This entry holds the maximum shift of a host atom and outward shift of the neighbours of 9 point defects in crystals that contain fluorine, as calculated with r2SCAN+rVV10 in the unnamed plane-wave code.

```
crystal   crystal structure                                     defect  max. shift of a host atom (Å)  mean outward shift of neighbours (Å)
RbMgF3     cubic perovskite               Rb vacancy, cell of 39 atoms                            0.0                                 0.039
Cs2SiF6               Fm-3m               Cs vacancy, cell of 35 atoms                            0.1                                 0.056
KNiF3      cubic perovskite                K vacancy, cell of 39 atoms                            0.1                                 0.067
ZrVF6                 Fm-3m         Zr-on-V antisite, cell of 32 atoms                            0.1                                 0.024
PdF5                   C2/c  F vacancy (site 3 of 3), cell of 35 atoms                            0.1                                 0.026
CdPbPF               P4/nmm               Pb vacancy, cell of 31 atoms                            0.2                                 0.178
Tl2SiF6               Fm-3m               Tl vacancy, cell of 35 atoms                            0.3                                 0.236
MnF2               P4_2/mnm               Mn vacancy, cell of 23 atoms                            0.3                                 0.225
PdAs2F12                P-1  F vacancy (site 1 of 6), cell of 29 atoms                            0.7                                 0.077
```

The largest outward shift of the neighbours in the table belongs to the Tl vacancy in Tl2SiF6 (0.236 Å), the smallest to the Zr-on-V antisite in ZrVF6 (0.024 Å). Crystals with a larger maximum shift of a host atom tend to have a larger outward shift of the neighbours as well, though not in every case. The Zr-on-V antisite in ZrVF6 and the Rb vacancy in RbMgF3 go against this tendency. The Zr-on-V antisite in ZrVF6 has the larger maximum shift of a host atom (0.1 Å against 0.0 Å), yet its outward shift of the neighbours is smaller (0.024 Å against 0.039 Å).